Calculations with PBE in the unnamed plane-wave code gave volume per atom and minimum optical phonon frequency for 18 crystals of three elements. The table collects the results.

| crystal | structure | volume per atom (Å³) | min. optical phonon at Γ (cm⁻¹) |
|---|---|---|---|
| Si3GeO8 | Cmmm | 8.4 | 203.5 |
| ZnBe3O4 | Amm2 | 8.6 | 110.4 |
| TiRuO4 | Cmmm | 10.8 | −100.2 |
| AlAgO2 | R-3m | 10.8 | −64.0 |
| NbPO4 | Cmcm | 11.4 | −277.4 |
| Li2ZrF6 | P-31m | 11.6 | 160.6 |
| TiSn3O8 | Immm | 12.1 | 98.2 |
| Cu3HgC | Pm-3m | 12.9 | 88.9 |
| TiWO5 | Pmn2_1 | 13.5 | 23.6 |
| AgNO3 | R-3c | 14.0 | 30.7 |
| NaGdO2 | I4_1/amd | 14.5 | 71.2 |
| NbSiAs | P4/nmm | 16.3 | 100.5 |
| TiWO5 | I4mm | 17.7 | −178.4 |
| Ga4P3N | P-4m2 | 18.3 | 83.7 |
| NaCuCl2 | P3m1 | 24.3 | 22.5 |
| InAuSn | C2/m | 24.8 | 23.4 |
| SrCd2As2 | P-3m1 | 26.4 | 58.6 |
| Cs2RbCl3 | I4/mmm | 42.2 | 27.8 |

Of the crystals in the table, Si3GeO8 has the highest minimum optical phonon frequency, at 203.5 cm⁻¹. The lowest minimum optical phonon frequency belongs to NbPO4, at −277.4 cm⁻¹. Sorting the table by the volume per atom does not bring the minimum optical phonon frequencies into any clear order. Compare NbPO4 and Li2ZrF6. Their volume per atom is almost equal: 11.4 Å³ and 11.6 Å³. Their minimum optical phonon frequency is not: −277.4 cm⁻¹ and 160.6 cm⁻¹. PBE typically overestimates volumes by a small amount. Densities are correspondingly underestimated. In this table, a phonon frequency below zero is an imaginary frequency. The structure in this form is then not stable.